Each row is one of 7 crystals that contain yttrium, and the columns give the shear modulus and formation energy. The numbers are calculated, using SevenNet-l3i5+D3(BJ) as implemented in SevenNet 0.13.0.

\begin{tabular}{lrrr}
\hline
crystal & structure & shear modulus (GPa) & formation energy (eV/atom) \\
\hline
Y2ScAlN4 & P-42m & 38.44 & -1.48 \\
YTaIBr7 & P1 & 5.43 & -1.43 \\
YAlN2 & P3m1 & 40.56 & -1.32 \\
RbY2AgF8 & P2\_1/m & 22.29 & -3.43 \\
YInH6O6 & P-6 & 8.19 & -1.56 \\
YGaIn4N6 & P3 & 47.32 & -0.37 \\
YScF6 & P-3m1 & 43.00 & -4.02 \\
\hline
\end{tabular}

If you scan the formation energy column, the top value belongs to YGaIn4N6 with −0.37 eV/atom and the bottom value to YScF6 with −4.02 eV/atom. The formation energy and the shear modulus seem unrelated for these crystals, at least in any way the table makes clear. A quick split helps here: the 3 crystals that contain nitrogen come to −1.06 eV/atom in mean formation energy, the others to −2.61 eV/atom.

It is worth remembering that some of these crystals exist only on paper, and calculations of this kind do not show which of them can be made.